Elastic constant C13 and Young's modulus of crystals of three elements

The table lists elastic constant C13 and Young's modulus for 14 crystals of three elements, calculated with PET-OMat-S in UPET 0.3.1.

```
crystal            C13 (GPa)  Young's modulus (GPa)
Al4CuRh5 (P4/mmm)     132.69                    246
NaRu3Si2 (P6/mmm)     130.01                    145
Na6SiTe (P-6m2)         5.56                     19
PrRu3C2 (P6/mmm)      119.62                    332
FeCo2Ni2 (I4/mmm)     138.15                    176
Zn3CdO4 (P-4m2)       107.24                     90
ZnSiS3 (R3c)           43.45                     77
Mn2Co2N (P4/mmm)      102.57                    179
NaTiAs (P4/nmm)        26.08                     52
SrAg2As2 (P4/nmm)      48.44                     48
CoPdSn2 (P-3m1)        78.08                    112
InFe2Rh3 (P-3m1)      107.50                    166
Al4Sb3As (R3m)         26.16                     75
AlBiO3 (R3c)           40.49                    174
```

Young's modulus ranges from 19 GPa for Na6SiTe to 332 GPa for PrRu3C2. The data show a tendency for a higher Young's modulus to go with a higher elastic constant C13. Mn2Co2N and NaRu3Si2 deviate from this tendency. Mn2Co2N has the higher Young's modulus of the two (179 GPa against 145 GPa), yet its elastic constant C13 is lower than that of NaRu3Si2 (102.57 GPa against 130.01 GPa). Splitting the table into the 3 crystals that contain arsenic and the remainder gives mean Young's moduli of 58 GPa and 156 GPa, respectively. The Young's modulus is almost equal for FeCo2Ni2 (176 GPa) and AlBiO3 (174 GPa). The elastic constant C13, however, differs clearly: 138.15 GPa against 40.49 GPa.